For 12 crystals of space group Pmmm, formation energy and maximum atomic spin moment were calculated with PBEsol using VASP 6.6.1. The results are given below. The mean atomic mass is not a calculated result. It follows from the chemical formula.

\begin{tabular}{lrrr}
\hline
crystal & formation energy (eV/atom) & mean atomic mass (u) & max. spin moment of an atom (μB) \\
\hline
Al4CoNi2Ag & -0.472 & 49.0 & 0.39 \\
Mn3Al2Co3N2 & -0.435 & 42.4 & 0.89 \\
Cd2Co3Ni3N2 & -0.109 & 60.6 & 0.96 \\
TiVO4 & -2.783 & 27.1 & 1.00 \\
TiV3O8 & -2.617 & 27.4 & 1.05 \\
Mn3Ga2Co3N2 & -0.351 & 50.9 & 1.19 \\
Mn3In2Co3N2 & -0.202 & 59.9 & 1.63 \\
CoPd & 0.043 & 82.7 & 1.85 \\
FeCu2Mo & 0.253 & 69.7 & 1.90 \\
Fe6Co5Ni & -0.003 & 57.4 & 2.71 \\
Fe2Co2Ni2PdPt & -0.070 & 81.1 & 2.85 \\
MnFe2Ni2Pt3 & -0.137 & 108.7 & 3.27 \\
\hline
\end{tabular}

Of all entries, MnFe2Ni2Pt3 shows the largest maximum atomic spin moment (3.27 μB) and Al4CoNi2Ag the smallest (0.39 μB). Mean atomic mass and maximum atomic spin moment tend to move together here. Crystals with a higher mean atomic mass mostly show a larger maximum atomic spin moment. Al4CoNi2Ag and TiVO4 do not follow this tendency. Al4CoNi2Ag has the higher mean atomic mass (49.0 u against 27.1 u), but its maximum atomic spin moment is smaller (0.39 μB against 1.00 μB). The maximum atomic spin moment increases steadily through the series Mn3Al2Co3N2 0.89 μB, Mn3Ga2Co3N2 1.19 μB, Mn3In2Co3N2 1.63 μB, in which one element is replaced by the next heavier member of its group. Averaged over the 4 entries that contain iron, the maximum atomic spin moment is 2.68 μB, compared with 1.12 μB for the rest.